**Densities of states near the Fermi level computed for a set of crystals of three elements**

Calculations with r2SCAN in VASP gave the densities of states near the Fermi level of the 10 crystals of three elements listed here. The crystal structures had been relaxed with PBEsol before these calculations. The mean atomic mass required no calculation. It was determined from the formula of each crystal.

```
crystal                    mean atomic mass (u)  DOS within 0.2 eV of the Fermi level (states/eV per atom)
RuBiO3 (cubic perovskite)                 71.61                                                       0.57
EuRh2As2 (I4/mmm)                        101.52                                                       0.72
Ta3NbC4 (I4/mmm)                          85.47                                                       0.30
InSbSe3 (R3m)                             94.70                                                       0.38
Fe2CoNi (Pmmm)                            57.33                                                       0.80
Al3CoIr4 (P3m1)                          113.59                                                       0.50
MnWO4 (Cmmm)                              50.46                                                       0.24
Mg3NiC4 (Immm)                            22.46                                                       0.30
MnCrSi2 (Pmn2_1)                          40.78                                                       0.52
YRu2Si2 (I4/mmm)                          69.44                                                       0.46
```

In these results, mean atomic mass and density of states near the Fermi level did not appear to be related in any clear way. Of all entries, the density of states near the Fermi level of Fe2CoNi was highest (0.80 states/eV per atom), and that of MnWO4 was lowest (0.24 states/eV per atom).